**Calculated mean nearest-neighbour distance and band gap of crystals of space group R-3m**

This table gives calculated values, not measured ones: the mean nearest-neighbour distance and band gap of 10 crystals of space group R-3m, obtained with PBEsol+D3(BJ) in SIESTA. Unlike the other columns, the mean atomic mass requires no calculation beyond the formula.

```
crystal,mean atomic mass (u),mean nearest-neighbour distance (Å),band gap (eV)
RbLaF4,50.1,2.421,6.509
Ca3P2O8,23.9,1.719,5.547
LaOF,58.0,2.438,4.285
BaMgC2O6,28.2,1.533,3.934
KLaS2,60.5,2.941,2.342
Mg2SeS,39.9,2.623,2.001
Sr2IN,79.0,2.797,1.904
KBiS2,78.0,2.901,1.480
Bi2Te3,160.2,3.091,0.233
Bi2Te2S,141.0,2.988,0.000
```

Ranking the crystals by mean nearest-neighbour distance and by band gap gives broadly opposite orders, with a larger mean nearest-neighbour distance usually meaning a smaller band gap. RbLaF4 departs from this tendency: its mean nearest-neighbour distance is larger than that of BaMgC2O6 (2.421 Å against 1.533 Å), yet its band gap is larger (6.509 eV against 3.934 eV). RbLaF4 has the largest band gap in the table, at 6.509 eV, and Bi2Te2S the smallest, at 0.000 eV.